**Mean nearest-neighbour distance, effective electron mass, effective hole mass and band gap across crystals of space group P1 that contain phosphorus**

The table below has 17 crystals of space group P1 that contain phosphorus in it. The columns are mean nearest-neighbour distance, effective electron mass, effective hole mass and band gap. None of it is measured. It all comes from PBEsol runs in VASP.

| crystal | mean nearest-neighbour distance (Å) | electron mass (mₑ) | hole mass (mₑ) | band gap (eV) |
|---|---|---|---|---|
| Al4In6SbAs8P | 2.521 | 0.04 | 0.090 | 0.4 |
| GaIn5As2P4 | 2.483 | 0.04 | 0.097 | 0.4 |
| Ga4In2As3P3 | 2.414 | 0.05 | 0.104 | 0.6 |
| AlGa3In4As4P4 | 2.444 | 0.05 | 0.104 | 0.5 |
| AlIn4SbAsP3 | 2.502 | 0.05 | 0.112 | 0.6 |
| Zn4Sn4SbP7 | 2.411 | 0.05 | 0.113 | 0.3 |
| Ga4InAs2P3 | 2.394 | 0.06 | 0.142 | 1.0 |
| AlGa5As4P2 | 2.389 | 0.07 | 0.145 | 1.0 |
| Al3GaIn4As4P4 | 2.445 | 0.08 | 0.159 | 0.9 |
| Al2Ga4As5P | 2.414 | 0.16 | 0.187 | 1.0 |
| Ga5InAs2P4 | 2.383 | 0.11 | 0.197 | 0.9 |
| AlGa3InBP6 | 2.212 | 0.36 | 0.254 | 1.1 |
| Al10Sb5As4P | 2.496 | 0.34 | 0.345 | 1.0 |
| LiZnPTeSe3 | 2.333 | 0.82 | 0.625 | 1.1 |
| Na6AsPSe4S4 | 2.448 | 0.49 | 0.829 | 1.0 |
| GaInP2N4O2 | 1.677 | 0.52 | 1.775 | 3.0 |
| BPSO3 | 1.559 | 1.16 | 2.121 | 4.8 |

For the mean nearest-neighbour distance, the two ends are Al4In6SbAs8P at 2.521 Å and BPSO3 at 1.559 Å. Now compare the mean nearest-neighbour distance with the band gap. A larger mean nearest-neighbour distance mostly comes with a smaller band gap. Here's an exception. The mean nearest-neighbour distance of Al10Sb5As4P, 2.496 Å, is larger than the 2.411 Å of Zn4Sn4SbP7. Even so, the band gap of Al10Sb5As4P is larger: 1.0 eV, where Zn4Sn4SbP7 has 0.3 eV.